# Band gaps across a set of crystals of space group P-42m

What follows is a table of 14 crystals of space group P-42m together with their band gaps. The values are not measured but calculated, using PBE as implemented in FLEUR MaX-R8.1. All structures had first been relaxed with PBEsol, and the present calculations were carried out on these relaxed structures. The column of mean atomic masses is derived from the formulae and does not depend on the calculations.

| crystal | band gap (eV) | mean atomic mass (u) |
|---|---|---|
| YAlGa2N4 | 1.53 | 39 |
| Si5Ge2C | 0.00 | 37 |
| HfSn3O8 | 1.83 | 55 |
| ScAlGa2N4 | 2.58 | 33 |
| ZrHf3O8 | 4.40 | 63 |
| Y2ScAlN4 | 0.92 | 38 |
| YAl2InN4 | 1.38 | 39 |
| ScAl2GaN4 | 3.01 | 28 |
| Zr3HfO8 | 4.16 | 48 |
| Al2GaInN4 | 1.94 | 37 |
| ScGaB2N4 | 2.33 | 24 |
| YAl2GaN4 | 1.89 | 34 |
| Li2VCuS4 | 1.25 | 32 |
| ZrHf2TiO8 | 3.43 | 52 |

No clear connection between the band gap and the mean atomic mass can be made out in this table. Of the crystals listed, ZrHf3O8 has the largest band gap, 4.40 eV, and Si5Ge2C the smallest, at 0.00 eV. Grouping the crystals shows a mean band gap of 4.00 eV for the 3 that contain zirconium, set against 1.70 eV for all the others.